Calculated volume per atom, formation energy and maximum atomic spin moment of crystals of three elements

Table 1 gives calculated values of volume per atom, formation energy and maximum atomic spin moment for 7 crystals of three elements. The calculations used PBE and were run in VASP 6.6.1.

| crystal | structure | volume per atom (Å³) | formation energy (eV/atom) | max. spin moment of an atom (μB) |
|---|---|---|---|---|
| FeCoB2 | I-4m2 | 7.94 | −0.38 | 1.6 |
| Ga2Co21C6 | Fm-3m | 9.51 | 0.04 | 1.6 |
| Ni21Ge2B6 | Fm-3m | 9.86 | −0.28 | 0.1 |
| MnAl2Cu | P4/mmm | 13.21 | −0.25 | 2.2 |
| HfTaFe4 | P6_3mc | 13.54 | −0.25 | 1.6 |
| CrAgAu4 | Cmc2_1 | 17.87 | 0.13 | 3.7 |
| Y3Fe2Si3 | Cmcm | 18.30 | −0.68 | 0.0 |

The data show a tendency for the formation energy and the maximum atomic spin moment to move together. A crystal with a higher formation energy mostly has a larger maximum atomic spin moment. One exception concerns Ga2Co21C6 and MnAl2Cu. Of the two, Ga2Co21C6 has the higher formation energy, at 0.04 eV/atom compared with −0.25 eV/atom. Its maximum atomic spin moment of 1.6 μB is nevertheless smaller than the 2.2 μB found for MnAl2Cu.

The formation energy ranges from −0.68 eV/atom for Y3Fe2Si3 to 0.13 eV/atom for CrAgAu4. A mean formation energy of −0.44 eV/atom is found for the 3 crystals that contain iron. The other crystals give a mean of −0.09 eV/atom.